We calculated the minimum optical phonon frequency, elastic constant C11 and Poisson's ratio of 14 crystals that contain tin with PET-OMat-S. The calculations were run in UPET 0.3.1, and the results are collected in the table below.

| crystal | min. optical phonon at Γ (cm⁻¹) | C11 (GPa) | Poisson's ratio |
|---|---|---|---|
| LiMgSn (half-Heusler) | 158 | 60 | 0.37 |
| Si2SnC3 (P3m1) | 135 | 352 | 0.19 |
| MgAgSn (half-Heusler) | 127 | 68 | 0.37 |
| NiPtSn2 (P-3m1) | 114 | 153 | 0.34 |
| Na2BeSnS4 (I-4) | 94 | 72 | 0.31 |
| HfTiSnN3 (I4mm) | 93 | 376 | 0.25 |
| Hf2NiPtSn2 (R3m) | 88 | 222 | 0.27 |
| Hf3Sn3N8 (R-3m) | 78 | 298 | 0.31 |
| AuSnTeSe (R3m) | 64 | 77 | 0.39 |
| CuAuSn2 (P-31m) | 53 | 110 | 0.29 |
| AgAuSn2 (P-3m1) | 53 | 74 | 0.40 |
| ZrGeSnC (P3m1) | 48 | 121 | 0.33 |
| ZnSnS2 (R-3m) | −83 | 83 | 0.39 |
| YRu3Sn2 (P6/mmm) | −90 | 186 | 0.32 |

The Poisson's ratio does not follow the minimum optical phonon frequency in any clear way across the crystals listed. The minimum optical phonon frequency ranges from −90 cm⁻¹ for YRu3Sn2 to 158 cm⁻¹ for LiMgSn.

Where the table below lists a negative phonon frequency, read it as an imaginary frequency. The structure in that row is therefore not stable in this form.